**Computed minimum direct gaps for crystals of space group I4_1/amd**

Using GPAW, the minimum direct gaps were calculated at the HSE06@PBE level for 12 crystals of space group I4_1/amd, and the values are summarised in the following table. Prior to these calculations, all structures were relaxed with PBE. The mean atomic mass given in the table is derived from the composition alone and is not a result of the calculations.

| crystal | mean atomic mass (u) | minimum direct gap (eV) |
|---|---|---|
| LiGaO2 | 27.17 | 5.0 |
| MgZnF4 | 27.61 | 6.6 |
| NbBO4 | 27.95 | 4.8 |
| YAlN2 | 35.98 | 2.3 |
| HfSiO4 | 45.10 | 7.7 |
| CaWO4 | 47.99 | 6.2 |
| SnO2 | 50.24 | 3.3 |
| SrWO4 | 55.91 | 6.3 |
| NaReS4 | 56.24 | 1.1 |
| AgReS4 | 70.39 | 2.0 |
| HfS2 | 80.87 | 2.1 |
| TlReS4 | 86.47 | 1.9 |

Crystals with a larger minimum direct gap generally have a lower mean atomic mass. HfSiO4 and LiGaO2 depart from this pattern: with 7.7 eV against 5.0 eV, HfSiO4 has the larger minimum direct gap, yet its mean atomic mass of 45.10 u is higher than the 27.17 u found for LiGaO2. Of the crystals considered, HfSiO4 has the largest minimum direct gap, at 7.7 eV, whereas NaReS4, at 1.1 eV, has the smallest. Crystals that contain sulfur, of which there are 4, show a mean minimum direct gap of 1.8 eV, against 5.3 eV for the rest of the table.